Calculated distance to the site's neighbours and change in volume per atom for point defects in crystals that contain phosphorus

What follows are calculated distance to the site's neighbours and change in volume per atom for 8 point defects in crystals that contain phosphorus. I did the calculations in MACE 0.3.16 at the MACE-MPA-0 level.

| crystal | crystal structure | defect | mean distance to neighbours (Å) | change in volume (%) |
|---|---|---|---|---|
| ZrNiP2 | P4/nmm | Sb-doped, cell of 32 atoms | 2.765 | 2.3 |
| Li2GaPTe | P4/mmm | Ge-doped, cell of 25 atoms | 2.584 | 1.6 |
| Al4Sb3P | Pmm2 | Ge-doped, +2% biaxial strain in the (001) plane, cell of 32 atoms | 2.535 | 1.0 |
| AlB3Sb2P2 | Cmm2 | Si-doped, cell of 32 atoms | 2.137 | 0.6 |
| Mg2ZnSi2GeP6 | Cm | 5.56% S | 2.400 | 0.4 |
| Al3AsP2 | C222 | Ti-doped, cell of 24 atoms | 2.415 | 0.3 |
| SrRuP2O8 | C2/m | 3.12% N | 1.637 | 0.0 |
| Ga3InB2P6 | P3m1 | Si-doped, cell of 36 atoms | 2.251 | −1.0 |

- Of all the crystals here, Sb-doped ZrNiP2 has the largest change in volume per atom, 2.3 %, and Si-doped Ga3InB2P6 the smallest change in volume per atom, −1.0 %.
- I see a general trend: a larger distance to the site's neighbours usually comes with a larger change in volume per atom.
- Ti-doped Al3AsP2 and Si-doped AlB3Sb2P2 don't fit the trend. Although Ti-doped Al3AsP2 has the larger distance to the site's neighbours (2.415 Å versus 2.137 Å), its change in volume per atom is smaller: 0.3 % against 0.6 %.